### Results for density of states near the Fermi level and Fermi velocity of crystals that contain hydrogen

The density of states near the Fermi level and Fermi velocity of 8 crystals that contain hydrogen were calculated with optB86b-vdW by means of VASP. The values are reported in the table below. Prior to these calculations, the structures had been relaxed with PBE. The mean atomic mass is included for comparison. It is obtained from the formula rather than from the calculations.

| crystal | DOS within 0.2 eV of the Fermi level (states/eV per atom) | mean atomic mass (u) | mean Fermi velocity (×10⁵ m/s) |
|---|---|---|---|
| V2H (C2/m) | 0.737 | 34 | 3.334 |
| TiH (P4_2/mmc) | 0.607 | 24 | 2.408 |
| MoH (P4_2/mmc) | 0.570 | 48 | 4.863 |
| ZrH (P4_2/mmc) | 0.551 | 46 | 3.527 |
| Ta2H (C2/m) | 0.532 | 121 | 5.354 |
| Al2H (R-3m) | 0.302 | 18 | 12.116 |
| SnH (P4_2/mmc) | 0.278 | 60 | 9.624 |
| Cu2H (C2/m) | 0.157 | 43 | 9.464 |

- Of all entries, the density of states near the Fermi level of V2H is the highest, with 0.737 states/eV per atom. The density of states near the Fermi level of Cu2H is the lowest, with 0.157 states/eV per atom.
- In general, a higher Fermi velocity is accompanied by a lower density of states near the Fermi level, although the relation is not strict.
- The tendency does not hold for Al2H and Cu2H. Here Al2H has the higher Fermi velocity (12.116 ×10⁵ m/s, against 9.464 ×10⁵ m/s for Cu2H), but its density of states near the Fermi level, 0.302 states/eV per atom, is higher than the 0.157 states/eV per atom found for Cu2H.